### Crystals that contain silicon: calculated Young's modulus, density, bulk modulus and mean nearest-neighbour distance

The following table reports calculated values of the Young's modulus, density, bulk modulus and mean nearest-neighbour distance for 9 crystals that contain silicon, obtained at the SevenNet-0 level in SevenNet.

| crystal | Young's modulus (GPa) | density (g/cm³) | bulk modulus (GPa) | mean nearest-neighbour distance (Å) |
|---|---|---|---|---|
| Si2GeSnO8 (C2) | 49.24 | 3.19 | 17.56 | 1.673 |
| HfSiO4 (F-43m) | 61.49 | 3.21 | 116.04 | 1.684 |
| HfVSi4 (Amm2) | 89.47 | 6.41 | 138.06 | 2.543 |
| SiO2 (P3_121) | 91.70 | 2.49 | 34.57 | 1.626 |
| HfNiIrSi2 (I-4m2) | 103.01 | 10.99 | 202.91 | 2.436 |
| Rh2SiGe (Pmc2_1) | 115.29 | 8.65 | 159.32 | 2.442 |
| CoNi2PtSi4 (P2_1/m) | 127.88 | 7.82 | 170.73 | 2.326 |
| CoSi (P2_13) | 251.02 | 6.63 | 209.39 | 2.314 |
| TiSi2SnO8 (Pmmm) | 273.27 | 4.93 | 224.38 | 1.846 |

In most of these crystals a higher bulk modulus is matched by a higher Young's modulus, although this holds as a tendency rather than a rule. One pair that goes against it is HfSiO4 and SiO2. Although HfSiO4 has the higher bulk modulus, 116.04 GPa compared with 34.57 GPa, its Young's modulus of 61.49 GPa is lower than the 91.70 GPa of SiO2. For the 4 crystals that contain oxygen, the mean bulk modulus comes to 98.14 GPa, and for the remaining crystals to 176.08 GPa.